### Data on films that contain oxygen: surface energy and mean nearest-neighbour distance

The table below lists the surface energy and mean nearest-neighbour distance of 9 films that contain oxygen, all calculated with MACE-MPA-0 in MACE 0.3.16.

| crystal | crystal structure | film | surface energy (J/m²) | mean nearest-neighbour distance (Å) |
|---|---|---|---|---|
| SnSO(001) | P2_13 | 11.5 Å | 0.778 | 2.177 |
| MgZnO2(010) | Pmmn | 6.4 Å | 0.750 | 2.129 |
| CaSnO3(11-20) | R-3 | 5.5 Å | 1.065 | 2.084 |
| HfSnO4(100) | Cmmm | 10.1 Å | 0.947 | 2.050 |
| Sc2O3(0001) | R-3c | 9.4 Å | 1.338 | 2.039 |
| SnO2(001) | Pa-3 | 5.1 Å | 1.260 | 2.019 |
| SnSiO4(100) | Pmn2_1 | 7.5 Å | 1.349 | 1.837 |
| CaO2(010) | C2/c | 5.3 Å | 1.562 | 1.783 |
| GaPN2O(010) | Cm | 8.8 Å | 1.608 | 1.641 |

The surface energy is highest for GaPN2O(010), at 1.608 J/m², and lowest for MgZnO2(010), at 0.750 J/m². There is a general tendency for the mean nearest-neighbour distance to be smaller in crystals whose surface energy is higher. This is not without exceptions. SnSO(001), whose surface energy of 0.778 J/m² is higher than that of MgZnO2(010) (0.750 J/m²), has a mean nearest-neighbour distance of 2.177 Å, which is larger than the 2.129 Å of MgZnO2(010).